The mean nearest-neighbour distance, density and formation energy of crystals that contain cobalt

Using SIESTA at the PBE level, we obtain the mean nearest-neighbour distance, density and formation energy for 10 crystals that contain cobalt. The table below summarizes them.

| crystal | mean nearest-neighbour distance (Å) | density (g/cm³) | formation energy (eV/atom) |
|---|---|---|---|
| NbCo2Ru (Pmm2) | 2.61 | 9.953 | -0.14 |
| TiCoRhRu (Pmmm) | 2.64 | 9.637 | -0.34 |
| HfCoNiSi2 (I-4m2) | 2.39 | 8.614 | -0.72 |
| Al3CoNiPt (P4mm) | 2.52 | 8.490 | -0.72 |
| CaCd9Co2 (P6/mmm) | 2.80 | 8.036 | 0.07 |
| Al8CoNi5Cu2 (Cmmm) | 2.51 | 5.872 | -0.55 |
| Ti4CoNi3Si4 (Pm) | 2.40 | 5.618 | -0.83 |
| Ti3Co (Cu3Au type) | 2.78 | 5.535 | 0.01 |
| Co3S4 (Fd-3m) | 2.16 | 5.051 | -0.53 |
| Al6Co (I4/mmm) | 2.66 | 3.493 | -0.16 |

- The mean nearest-neighbour distance spans a range from 2.16 Å for Co3S4 to 2.80 Å for CaCd9Co2.
- A larger mean nearest-neighbour distance tends to go with a higher formation energy in this table.
- Compare Al3CoNiPt with Co3S4. The mean nearest-neighbour distance of Al3CoNiPt is larger (2.52 Å against 2.16 Å), while its formation energy is lower (-0.72 eV/atom against -0.53 eV/atom).